This report covers 14 crystals of two elements. Their maximum zone-centre phonon frequency without LO shift, basal-plane product of resistivity and mean free path and basal-plane Drude plasma energy were obtained from r2SCAN calculations carried out in the unnamed plane-wave code and are given in the following table. The mean atomic mass is given by the composition and is therefore independent of the calculations reported here.

| crystal | mean atomic mass (u) | max. phonon at Γ, no LO shift (cm⁻¹) | basal-plane product of resistivity and mean free path (×10⁻¹⁶ Ω m²) | basal-plane Drude plasma energy (eV) |
|---|---|---|---|---|
| RuMo2 (I4/mmm) | 97.66 | 265 | 4.516 | 7.717 |
| CuMo (P4/mmm) | 79.75 | 254 | 4.877 | 8.734 |
| TiCu (P4/nmm) | 55.71 | 313 | 9.758 | 4.616 |
| CuIr (P4/mmm) | 127.88 | 246 | 4.009 | 8.232 |
| TiMo3 (P4/mmm) | 83.93 | 307 | 6.562 | 7.392 |
| Zr3Sn (I4/mmm) | 98.10 | 202 | 12.926 | 4.136 |
| IrRu5 (R32) | 116.26 | 255 | 5.942 | 7.700 |
| AgAu (P4/mmm) | 152.42 | 152 | 8.684 | 8.851 |
| LaGe2 (I4_1/amd) | 94.72 | 202 | 20.770 | 3.941 |
| NbN (NiAs type) | 53.46 | 664 | 28.882 | 2.895 |
| NiTe (NiAs type) | 93.15 | 192 | 10.191 | 5.312 |
| CdPd (WC type) | 109.41 | 197 | 9.770 | 6.519 |
| AgPd (WC type) | 107.15 | 195 | 8.164 | 6.602 |
| OsO2 (rutile) | 74.08 | 727 | 15.535 | 3.562 |

Crystals with a higher maximum zone-centre phonon frequency without LO shift tend to have a lower mean atomic mass, although the relation is not strict. The comparison of IrRu5 with NiTe runs against this tendency. Although the maximum zone-centre phonon frequency without LO shift of IrRu5 is higher, at 255 cm⁻¹ compared with 192 cm⁻¹, its mean atomic mass of 116.26 u is higher than the 93.15 u of NiTe. The highest maximum zone-centre phonon frequency without LO shift in the table belongs to OsO2 (727 cm⁻¹), the lowest to AgAu (152 cm⁻¹).